### Effective electron mass and mean nearest-neighbour distance across crystals of two elements

Below are effective electron mass and mean nearest-neighbour distance of 11 crystals of two elements. All values come from MS2 calculations in GPAW 26.7.0.

| crystal | structure | electron mass (mₑ) | mean nearest-neighbour distance (Å) |
|---|---|---|---|
| SiO2 | P4_12_12 | 0.52 | 1.626 |
| AlN | zinc blende | 0.37 | 1.896 |
| TiC | zinc blende | 0.48 | 2.043 |
| HfC | zinc blende | 0.45 | 2.172 |
| SnC | P6_3mc | 0.08 | 2.180 |
| HfO2 | fluorite | 0.84 | 2.186 |
| NaH | rock salt | 0.48 | 2.384 |
| GaAs | zinc blende | 0.05 | 2.463 |
| KF | rock salt | 0.54 | 2.659 |
| NaCl | rock salt | 0.41 | 2.793 |
| K2Te | antifluorite | 0.33 | 3.528 |

Across these crystals, the mean nearest-neighbour distance gives no clear indication of the effective electron mass. HfC and HfO2 have nearly the same mean nearest-neighbour distance (2.172 Å and 2.186 Å) but clearly different effective electron mass (0.45 mₑ and 0.84 mₑ).